This table gives distance to the site's neighbours and change in volume per atom for 9 point defects in crystals that contain sulfur. Calculations done in VASP at the LDA level.

```
crystal    crystal structure                                                               defect  mean distance to neighbours (Å)  change in volume (%)
ZnCu2GeS4              I-42m                                                             12.5% Cl                            2.464                 3.102
MgZn4S5                  R3m                                                                 5% I                            2.868                 2.514
MgCdSeS                  R3m                                                             14.3% Br                            2.763                 2.174
ZnCd3S4                P-43m                                                             12.5% In                            2.510                 1.353
ZnHgS2                  P3m1                                                             4.17% Sb                            2.567                 1.282
Cd8Se3S5                  Pm                                           Bi-doped, cell of 32 atoms                            2.787                 1.279
Mg3SeS2                 C2/m  As-doped, +2% biaxial strain in the (11-20) plane, cell of 24 atoms                            2.657                 0.143
In2S3                   R-3c                                           Ge-doped, cell of 30 atoms                            2.528                -0.640
Mo2TeSe2S               P3m1                                                             12.5% As                            2.498                -1.097
```

For change in volume per atom, ZnCu2GeS4 with 12.5% Cl is at the top with 3.102 % and Mo2TeSe2S with 12.5% As at the bottom with -1.097 %. Checked change in volume per atom against distance to the site's neighbours. No clear relation in this set. The 4 crystals that contain zinc average 2.063 % in change in volume per atom. The others average 0.372 %.